## Surface energy and mean nearest-neighbour distance for a set of films with (100) faces that contain tungsten

This table holds 8 films with (100) faces that contain tungsten. The surface energy and mean nearest-neighbour distance shown for each were calculated with SevenNet-0 in SevenNet 0.13.0.

| crystal | crystal structure | film | surface energy (J/m²) | mean nearest-neighbour distance (Å) |
|---|---|---|---|---|
| WSiGe(100) | I4mm | 8.1 Å | 1.45 | 2.58 |
| WP2(100) | Cmc2_1 | 9.5 Å | 1.42 | 2.29 |
| TaW(100) | Cmmm | 6.5 Å | 3.45 | 2.69 |
| W3Si4Ge2(100) | Fmm2 | 4.6 Å | 1.05 | 2.48 |
| WMoSi4(100) | C2/m | 7.8 Å | 1.23 | 2.56 |
| NbW2(100) | Fmmm | 8.0 Å | 3.63 | 2.67 |
| AlGaWO6(100) | P-42_1m | 6.9 Å | 1.04 | 1.86 |
| WGe2(100) | I4/mmm | 14.9 Å | 1.08 | 2.64 |

No crystal in the table has a mean nearest-neighbour distance above that of TaW(100) (2.69 Å) or below that of AlGaWO6(100) (1.86 Å). As a rule, where the surface energy is higher, the mean nearest-neighbour distance is larger too. Among the exceptions I count WP2(100) and WGe2(100). Here the crystal with the higher surface energy, WP2(100) (1.42 J/m² against 1.08 J/m²), has the smaller mean nearest-neighbour distance (2.29 Å against 2.64 Å).